## Crystals that contain magnesium and their calculated minimum direct gaps

What you see in the table are the minimum direct gaps of 9 crystals that contain magnesium, calculated with WC using ABINIT. Before any of this, the structures had already been relaxed with r2SCAN. Unlike the other columns, the mean atomic mass is fixed by the formula alone.

| crystal | structure | minimum direct gap (eV) | mean atomic mass (u) |
|---|---|---|---|
| MgGeN2 | P3m1 | 0.272 | 31.24 |
| Na2Mg2SbP | P4mm | 0.856 | 41.22 |
| Cs2Mg2SbP | P4mm | 1.055 | 77.86 |
| MgZn3O4 | P3m1 | 1.107 | 35.56 |
| LiMgAs | half-Heusler | 1.631 | 35.39 |
| MgWPb2O6 | Fm-3m | 2.587 | 71.85 |
| Ba2MgWO6 | Fm-3m | 2.920 | 57.88 |
| Lu2MgO4 | I4/mmm | 3.307 | 62.61 |
| MgSiP2O8 | Amm2 | 3.724 | 20.19 |

- Sorting by minimum direct gap tells you little about the mean atomic mass. The two don't follow each other in any obvious way in this set.
- The minimum direct gap is largest for MgSiP2O8 (3.724 eV) and smallest for MgGeN2 (0.272 eV).
- Averaged over the 5 crystals that contain oxygen, the minimum direct gap is 2.729 eV. Over the remaining crystals it is 0.954 eV.